### Current results on maximum atomic spin moment and gap between filled and empty levels for point defects in crystals that contain oxygen

Below are the maximum atomic spin moment and gap between filled and empty levels for 8 point defects in crystals that contain oxygen. I obtained every value from HSE06+D3(BJ)-ATM calculations run in the unnamed plane-wave code. The starting point was a set of structures relaxed earlier with r2SCAN.

\begin{tabular}{lrrrr}
\hline
crystal & crystal structure & defect & max. spin moment of an atom (μB) & gap between filled and empty levels (eV) \\
\hline
YAlO3 & Imma & Y vacancy, cell of 39 atoms & 0.704 & 0.485 \\
K6Si2O7 & P2\_1/c & K vacancy (site 1 of 3), cell of 29 atoms & 0.130 & 0.000 \\
YNbO4 & C2/c & Y vacancy, cell of 23 atoms & 0.644 & 1.346 \\
MgZnGe4O10 & Amm2 & Zn-on-Ge antisite (site 2 of 2), cell of 48 atoms & 0.388 & 0.249 \\
Ba2CaMoO6 & I4/m & La-doped, cell of 30 atoms & 0.480 & 0.444 \\
MgZnO2 & P3m1 & Zn vacancy (site 1 of 3), cell of 47 atoms & 0.223 & 0.000 \\
YScSiO5 & C2 & Y interstitial, cell of 33 atoms & 0.428 & 0.862 \\
MgZn5O6 & Cm & Cu-doped, cell of 36 atoms & 0.764 & 2.753 \\
\hline
\end{tabular}

As far as I can see, the maximum atomic spin moment tends to follow the gap between filled and empty levels: where the gap between filled and empty levels is larger, the maximum atomic spin moment is usually larger too. I note an exception in the Y vacancy in YNbO4 compared with the Y vacancy in YAlO3: its gap between filled and empty levels is larger (1.346 eV versus 0.485 eV), while its maximum atomic spin moment is smaller (0.644 μB versus 0.704 μB).